Electron affinity, band gap and ionisation energy, films with (100) faces

Listed here are 9 films with (100) faces and their electron affinity, band gap and ionisation energy, each value calculated by VASP 6.6.1 with r2SCAN.

| crystal | crystal structure | film | electron affinity (eV) | band gap (eV) | ionisation energy (eV) |
|---|---|---|---|---|---|
| SrZnAsF(100) | P4/nmm | 8.1 Å | 2.29 | 1.4 | 3.7 |
| Si3Ge(100) | Pmn2_1 | 7.8 Å, H-capped | 3.00 | 2.0 | 5.0 |
| Ge(100) | P4_32_12 | 8.9 Å, H-capped | 3.77 | 1.4 | 5.1 |
| GaAlN2(100) | P-4m2 | 11.0 Å | 3.35 | 2.4 | 5.8 |
| Cd2TeSe(100) | Pmn2_1 | 4.4 Å | 3.38 | 2.6 | 6.0 |
| Zn2AgBO4(100) | I-42m | 9.5 Å | 5.49 | 1.1 | 6.6 |
| Sc2O3(100) | C2/m | 11.3 Å | 2.52 | 4.3 | 6.8 |
| ZrO2(100) | C2/m | 19.0 Å | 2.48 | 4.8 | 7.3 |
| SrCl2(100) | Pnnm | 13.2 Å | 2.07 | 5.7 | 7.8 |

Ionisation energy spans from 3.7 eV for SrZnAsF(100) to 7.8 eV for SrCl2(100). On the whole, band gap follows ionisation energy: the higher the ionisation energy, the larger the band gap, with exceptions. One exception: the ionisation energy of Zn2AgBO4(100) is higher than that of Si3Ge(100), 6.6 eV against 5.0 eV, yet its band gap, 1.1 eV, is smaller than 2.0 eV. Crystals that contain oxygen (3 of them) average 6.9 eV in ionisation energy. The others average 5.6 eV.